## Values of entropy at 298 K and mean nearest-neighbour distance for crystals of space group Imm2

Below are 10 crystals of space group Imm2. Their entropy at 298 K and mean nearest-neighbour distance come from calculations with PET-OMAD-S, run in UPET 0.3.1.

```
crystal   entropy at 298 K (J/(K·mol of atoms))  mean nearest-neighbour distance (Å)
B3PN2                                      6.32                                1.644
B3P2N                                      8.69                                1.714
Ga2InP3                                   29.29                                2.383
Al2InP3                                   25.43                                2.391
Ga3Sb2P                                   35.05                                2.456
Al3Sb2P                                   29.62                                2.473
Ga2InAs3                                  36.23                                2.480
AlNiCu                                    28.25                                2.488
AlIn2As3                                  35.96                                2.517
Al2InSb3                                  36.91                                2.687
```

Of all the crystals here, Al2InSb3 has the largest mean nearest-neighbour distance, with 2.687 Å. The smallest mean nearest-neighbour distance is found for B3PN2, with 1.644 Å. For most crystals here, the mean nearest-neighbour distance and the entropy at 298 K change in the same direction. A larger mean nearest-neighbour distance usually comes with a higher entropy at 298 K. Not every pair fits. Compare AlNiCu (mean nearest-neighbour distance 2.488 Å, entropy at 298 K 28.25 J/(K·mol of atoms)) with Ga3Sb2P (mean nearest-neighbour distance 2.456 Å, entropy at 298 K 35.05 J/(K·mol of atoms)). The mean nearest-neighbour distance is larger for AlNiCu, and yet the entropy at 298 K is lower.